The entries of the following table give the band gap, mean nearest-neighbour distance, electron affinity and surface energy of 8 films that contain aluminium, as computed with r2SCAN in VASP.

```
crystal          crystal structure    film  band gap (eV)  mean nearest-neighbour distance (Å)  electron affinity (eV)  surface energy (J/m²)
AlN(110)               zinc blende   7.8 Å          2.842                                1.836                    2.79                  2.552
Al2InN3(110)                Cmc2_1   4.9 Å          1.317                                1.872                    3.79                  2.130
Sc4AlN5(010)                  Immm   8.9 Å          0.761                                2.150                    3.03                  1.240
AlCuS2(110)                  I-42d   5.6 Å          1.333                                2.214                    4.51                  0.613
AlGaS3(010)                     Cc   9.6 Å          2.460                                2.226                    4.19                  0.558
Al2BAs3(010)                  Imm2  17.1 Å          0.851                                2.227                    3.98                  1.091
Al2AsP(100)                 Pmn2_1   9.8 Å          2.121                                2.359                    3.74                  0.852
AlIn2SbAs2(100)               Imm2   4.4 Å          1.649                                2.540                    3.69                  0.476
```

At 2.842 eV, the band gap of AlN(110) is largest among these crystals, and at 0.761 eV, that of Sc4AlN5(010) is smallest. Here the surface energy varies without any evident dependence on the band gap. Al2InN3(110) and AlCuS2(110) have almost the same band gap, 1.317 eV and 1.333 eV, yet their values of the surface energy differ clearly, at 2.130 J/m² and 0.613 J/m².